# Densities of states near the Fermi level of crystals that contain germanium

Values of densities of states near the Fermi level for 10 crystals that contain germanium are given below. They were calculated with GPAW 26.7.0 at the LDA level. Structures were taken from an earlier relaxation with PBEsol. Mean atomic masses are given from the formula and are not calculation results.

```
crystal	structure	mean atomic mass (u)	DOS within 0.2 eV of the Fermi level (states/eV per atom)
Pt2SiGe	P2_1/m	122.72	0.3
GeSn	P3m1	95.67	0.1
Si3Ge2SnC2	Pmm2	46.53	0.2
VNiSiGe	Pm	52.59	0.5
Ni3RuSi2Ge2	Pm	59.82	0.3
ZnCu6Ge	P-6m2	64.91	0.3
Ti3Co3SiGe2	P-6	54.86	0.8
LaPt2SiGe	Pmm2	125.96	0.5
CrGe	P2_13	62.31	1.1
LaCo2Ge2	I4/mmm	80.41	0.9
```

CrGe has the highest density of states near the Fermi level in the table, at 1.1 states/eV per atom. GeSn has the lowest, at 0.1 states/eV per atom. In this table the density of states near the Fermi level and the mean atomic mass show no clear relation.